## Calculated maximum atomic spin moment and maximum gap near the Fermi level for point defects in crystals that contain oxygen

Using VASP 6.6.1 with B3LYP, we obtained the maximum atomic spin moment and maximum gap near the Fermi level of 16 point defects in crystals that contain oxygen, listed in the table below. Before these calculations, all structures were relaxed with a different method, PBEsol.

| crystal | crystal structure | defect | max. spin moment of an atom (μB) | max. gap near the Fermi level (eV) |
|---|---|---|---|---|
| Mg3ZnO4 | Cmmm | 16.7% Sb, −1% biaxial strain in the (001) plane | 0.2 | 0.3 |
| WO3 | P4/ncc | 25% Ce | 0.3 | 0.5 |
| NaNbO3 | R3c | 16.7% N | 0.6 | 1.0 |
| HfWO5 | Pmm2 | 5% N | 0.6 | 1.1 |
| Mg2TiO4 | Imma | P-doped, cell of 28 atoms | 0.4 | 1.1 |
| ZnIn4CdO8 | F-43m | 12.5% N | 0.5 | 1.1 |
| FeSbO3 | R3c | Sb vacancy, cell of 29 atoms | 4.1 | 1.5 |
| Mg2Zn3O5 | Imm2 | Fe-doped, cell of 30 atoms | 3.5 | 1.5 |
| TiO2 | P4_2/mnm | Ti vacancy, cell of 23 atoms | 0.9 | 1.7 |
| ScInO3 | P6_3/mmc | Sc vacancy, cell of 29 atoms | 0.6 | 2.0 |
| BaZrO3 | cubic perovskite | 16.7% N | 0.6 | 2.2 |
| Sr2NiMoO6 | I4/m | In-doped, cell of 40 atoms | 1.7 | 2.2 |
| GeC3O8 | C2 | Sb-doped, cell of 24 atoms | 0.2 | 2.6 |
| CaMg4O5 | R-3m | 6.67% P | 0.3 | 3.2 |
| SrTiO3 | cubic perovskite | 25% In | 0.1 | 3.7 |
| YAlO3 | R-3c | 25% Cd | 0.1 | 5.5 |

Knowing the maximum atomic spin moment of a crystal here says little about its maximum gap near the Fermi level.